# Calculated density of states near the Fermi level and defect formation energy for sulfur vacancies

For 16 sulfur vacancies, density of states near the Fermi level and defect formation energy were calculated with r2SCAN, using the unnamed code. The results are collected below.

<table>
<tr><th>crystal</th><th>crystal structure</th><th>defect</th><th>DOS within 0.4 eV of the Fermi level (states/eV per atom)</th><th>defect formation energy (eV)</th></tr>
<tr><td>NbW2S6</td><td>–</td><td>S vacancy (next to 1 Nb and 2 W), sheet, cell of 26 atoms</td><td>0.24</td><td>3.174</td></tr>
<tr><td>ZnCuS2</td><td>P-4m2</td><td>S vacancy, cell of 31 atoms</td><td>0.50</td><td>1.269</td></tr>
<tr><td>Ti3SeS5</td><td>–</td><td>S vacancy (site 2 of 5), sheet, cell of 26 atoms</td><td>0.37</td><td>2.196</td></tr>
<tr><td>Ni3S4</td><td>Fd-3m</td><td>S vacancy, cell of 27 atoms</td><td>0.51</td><td>0.616</td></tr>
<tr><td>Sn4TeSe2S5</td><td>Cm</td><td>S vacancy (site 4 of 4), cell of 23 atoms</td><td>0.10</td><td>1.582</td></tr>
<tr><td>Cu6SeS5</td><td>P3m1</td><td>S vacancy (site 1 of 5), cell of 35 atoms</td><td>0.38</td><td>1.708</td></tr>
<tr><td>ReMoTe2S2</td><td>Imm2</td><td>S vacancy (next to 1 Mo and 2 Re), cell of 23 atoms</td><td>0.42</td><td>3.967</td></tr>
<tr><td>Cd2SeS</td><td>P4/mmm</td><td>S vacancy, cell of 31 atoms</td><td>0.12</td><td>2.466</td></tr>
<tr><td>CuAsS</td><td>Pnma</td><td>S vacancy, cell of 23 atoms</td><td>0.07</td><td>2.025</td></tr>
<tr><td>TaWMoS6</td><td>–</td><td>S vacancy (next to 1 Ta and 2 W), sheet, cell of 26 atoms</td><td>0.39</td><td>3.375</td></tr>
<tr><td>Zr5S8</td><td>R-3m</td><td>S vacancy (3-fold site), cell of 25 atoms</td><td>0.45</td><td>1.133</td></tr>
<tr><td>NbS2</td><td>–</td><td>S vacancy, sheet, cell of 35 atoms</td><td>0.51</td><td>1.659</td></tr>
<tr><td>LaS</td><td>rock salt</td><td>S vacancy, cell of 31 atoms</td><td>0.58</td><td>5.286</td></tr>
<tr><td>GaCuS2</td><td>Pmn2_1</td><td>S vacancy (next to 1 Cu and 3 Ga), cell of 31 atoms</td><td>0.22</td><td>2.533</td></tr>
<tr><td>Nb3S4</td><td>P6_3/m</td><td>S vacancy (6-fold site), cell of 27 atoms</td><td>0.46</td><td>3.591</td></tr>
<tr><td>Sc3S2</td><td>R-3m</td><td>S vacancy, cell of 34 atoms</td><td>0.78</td><td>0.254</td></tr>
</table>

No crystal in the table exceeds the density of states near the Fermi level of the S vacancy in Sc3S2, 0.78 states/eV per atom, and none falls below that of the S vacancy in CuAsS, 0.07 states/eV per atom. Knowing the defect formation energy of a crystal in this table says little about its density of states near the Fermi level. The 4 crystals that contain selenium have a mean density of states near the Fermi level of 0.24 states/eV per atom, the others one of 0.43 states/eV per atom.

The energies refer to neutral defects and to atoms taken from or returned to the pure elements.